The rows hold 8 crystals that contain silver. Their Poisson's ratio, bulk modulus, transverse speed of sound and volume per atom are calculated values, obtained with PET-OMat-S in UPET.

| crystal | structure | Poisson's ratio | bulk modulus (GPa) | transverse speed of sound (km/s) | volume per atom (Å³) |
|---|---|---|---|---|---|
| Na7Ag2P3 | C2/m | 0.32 | 17.2 | 2.007 | 37.29 |
| Ag2AuSb | P3m1 | 0.47 | 80.5 | 0.711 | 20.34 |
| CaLi2Ag3 | P-3m1 | 0.31 | 36.6 | 1.733 | 20.16 |
| AlAg7 | Fm-3m | 0.37 | 90.9 | 1.646 | 17.48 |
| Ag2AuRu | Pmm2 | 0.35 | 135.8 | 1.852 | 16.71 |
| FeAgPd6 | P4/mmm | 0.35 | 144.5 | 2.131 | 15.27 |
| CuAg | Pmmn | 0.39 | 108.7 | 1.625 | 14.97 |
| AlCo2Ag3 | P2/m | 0.36 | 107.3 | 1.939 | 14.86 |

Crystals with a higher Poisson's ratio tend to have a lower transverse speed of sound. FeAgPd6 breaks the tendency. With 0.35, its Poisson's ratio is higher than the 0.31 of CaLi2Ag3. Its transverse speed of sound of 2.131 km/s is higher than the 1.733 km/s of CaLi2Ag3. No crystal in the table exceeds Ag2AuSb in Poisson's ratio, at 0.47. None falls below CaLi2Ag3, at 0.31.